This entry collects density, refractive index and minimum direct gap for 6 crystals that contain thallium. The values come from PBE calculations carried out in VASP 6.6.1.

```
crystal,structure,density (g/cm³),long-wavelength refractive index,minimum direct gap (eV)
ScTlS2,P6_3/mmc,5.53,2.94,1.67
HfTl2As2S6,P-3,5.26,2.83,1.92
Tl3SbO3,R3m,7.89,2.59,1.78
KTlI2,P4/mmm,5.14,2.13,2.91
YTl2AuCl6,Fm-3m,4.92,1.99,2.52
TlClO4,F-43m,4.28,1.59,4.56
```

- In terms of density, Tl3SbO3 comes top with 7.89 g/cm³ and TlClO4 bottom with 4.28 g/cm³.
- Crystals with a higher density generally have a smaller minimum direct gap, though not without exception.
- The tendency does not hold for Tl3SbO3 and ScTlS2. Although Tl3SbO3 has a higher density (7.89 g/cm³, against 5.53 g/cm³ for ScTlS2), its minimum direct gap of 1.78 eV is larger than the 1.67 eV of ScTlS2.